Results for films that contain sodium, ionisation energy, band gap and surface energy

For 9 films that contain sodium I computed the ionisation energy, band gap and surface energy with PBEsol in the unnamed plane-wave code, and the results are collected in the table below.

| crystal | crystal structure | film | ionisation energy (eV) | band gap (eV) | surface energy (J/m²) |
|---|---|---|---|---|---|
| K2Na3Cl5(100) | I4/mmm | 4.2 Å | 6.29 | 4.637 | 0.23 |
| Na3I2Br(11-20) | P-6m2 | 6.5 Å | 5.91 | 3.526 | 0.21 |
| Na5LiC6(010) | Imm2 | 6.1 Å | 4.65 | 3.430 | 0.42 |
| NaPN2(110) | I-42d | 10.5 Å | 5.22 | 2.946 | 1.54 |
| NaHO(010) | P2_1/m | 11.8 Å | 3.97 | 2.554 | 0.41 |
| NaBiS2(11-20) | R-3m | 4.0 Å | 4.88 | 2.298 | 0.33 |
| Na2MnCl4(010) | Pbam | 17.6 Å | 5.16 | 1.819 | 0.26 |
| Na3SbSe4(001) | I-43m | 7.4 Å | 5.95 | 1.593 | 0.23 |
| BaNaP(10-10) | P-62m | 13.6 Å | 2.42 | 0.619 | 0.62 |

The ionisation energy spans from 2.42 eV for BaNaP(10-10) up to 6.29 eV for K2Na3Cl5(100). On the whole, a higher ionisation energy goes along with a lower surface energy in this set. The trend breaks for NaPN2(110) relative to NaHO(010), where a higher ionisation energy (5.22 eV rather than 3.97 eV) comes with a surface energy that is higher, namely 1.54 J/m² rather than 0.41 J/m². NaPN2(110) and Na2MnCl4(010) have nearly the same ionisation energy (5.22 eV and 5.16 eV), yet their surface energy differs clearly, at 1.54 J/m² and 0.26 J/m².